The table below listed the mean nearest-neighbour distance and formation energy of 9 crystals that contain aluminium, all calculated with r2SCAN in VASP.

```
crystal      structure  mean nearest-neighbour distance (Å)  formation energy (eV/atom)
AlB3AsN3            Cm                                1.586                     -0.6107
BaLaTiAlO6       F-43m                                2.095                     -3.5169
Al4GaP4N          Imm2                                2.187                     -0.6955
YAlIn2N4          Pmm2                                2.225                     -0.6680
Al4SbP3            R3m                                2.400                     -0.5545
AlIn5As5N           Pm                                2.458                     -0.2631
AlIn2Sb2P         P3m1                                2.597                     -0.2814
Al2Ni2CuAg5         Pm                                2.632                      0.1381
AlGa2In5Te8         C2                                2.776                     -0.3280
```

Crystals with a higher formation energy mostly had a larger mean nearest-neighbour distance as well, though the tendency was not strict. Comparing AlB3AsN3 with Al4GaP4N gave a counterexample. The formation energy of AlB3AsN3, -0.6107 eV/atom, was higher than that of Al4GaP4N, -0.6955 eV/atom, whereas its mean nearest-neighbour distance, 1.586 Å, was smaller than the 2.187 Å found for Al4GaP4N. The formation energy was highest for Al2Ni2CuAg5 and lowest for BaLaTiAlO6, with values of 0.1381 eV/atom and -3.5169 eV/atom.